Listed: 12 crystals of space group C2/m, with their band gap on the k-point mesh and volume per atom from PBE+U calculations in VASP. Gaps under 0.1 eV are given as zero. The mean atomic mass follows directly from the formula and was not calculated.

```
crystal,gap on the k-point mesh (eV),mean atomic mass (u),volume per atom (Å³)
KMnMo2O8,1.51,34.5,17.57
SmV4Cu3O12,0.00,36.8,10.32
KVMo2O8,1.80,34.2,17.60
K2NiF5,2.42,29.0,15.30
V2NiAg2F14,0.16,33.8,13.55
RbK2MnO3,1.00,38.1,19.57
Li3CdFe4O8,0.11,30.3,10.17
Ba2CoB2O6,2.85,41.0,13.02
Rb4Cr2NiO6,1.52,46.2,19.82
KCr2Ir2O8,0.00,50.4,12.46
Na2Cr6O13,0.00,26.9,12.01
V4AuO10,0.40,37.4,12.35
```

Crystals with a larger band gap on the k-point mesh mostly have a larger volume per atom as well. An exception: the band gap on the k-point mesh of Ba2CoB2O6 is larger than that of RbK2MnO3 (2.85 eV against 1.00 eV), but its volume per atom is smaller (13.02 Å³ against 19.57 Å³).